Formation energy, effective electron mass, volume per atom and effective hole mass of crystals of four elements

Below are calculated values of formation energy, effective electron mass, volume per atom and effective hole mass for 11 crystals of four elements. The calculations used r2SCAN in VASP.

```
crystal	structure	formation energy (eV/atom)	electron mass (mₑ)	volume per atom (Å³)	hole mass (mₑ)
Sr2SiGeO6	P4/mmm	-2.75	0.262	10.422	0.9
Sc2SnPbO6	R3	-2.68	0.771	13.141	2.7
YSc2BN4	Pmmm	-1.06	0.310	11.017	0.5
MgZnTeSe	P3m1	-0.88	0.145	27.778	0.4
YSc4InN6	P2/m	-1.77	0.314	12.202	0.5
Al2Ga2Sb3As	R3m	-0.30	0.128	27.515	0.1
MgBe3Ge4P8	C2	-0.31	0.555	18.601	0.3
AlGa5Sb4As2	C2	-0.30	0.043	26.745	0.1
YScAl4N6	Pm	-1.47	0.557	10.595	0.7
ScAlB2N4	P3m1	-0.96	1.255	9.083	0.8
CaMgNi4O8	I-4	-1.64	1.753	10.602	1.8
```

The 3 crystals that contain oxygen have a mean effective hole mass of 1.8 mₑ. The others have a mean of 0.4 mₑ. A larger effective hole mass usually goes with a lower formation energy here. This is a tendency, not a strict rule. ScAlB2N4 has a larger effective hole mass than YSc4InN6, at 0.8 mₑ against 0.5 mₑ. Yet its formation energy is higher, at -0.96 eV/atom against -1.77 eV/atom.